Using VASP 6.6.1 with r2SCAN+rVV10, we computed the formation energy and longitudinal speed of sound of 8 crystals with the zinc-blende structure. The results are listed in the table.

```
crystal  formation energy (eV/atom)  longitudinal speed of sound (km/s)
InN                          -0.166                                 5.6
CdS                          -0.810                                 4.2
GaSb                         -0.200                                 4.2
HgS                          -0.226                                 3.2
InSb                         -0.202                                 3.7
GeC                           0.300                                 8.4
SiGe                          0.015                                 6.6
BN                           -1.427                                16.3
```

At the top end, the formation energy of GeC was 0.300 eV/atom. At the bottom end was BN, with a formation energy of -1.427 eV/atom. The longitudinal speed of sound and the formation energy did not appear to be related in any clear way.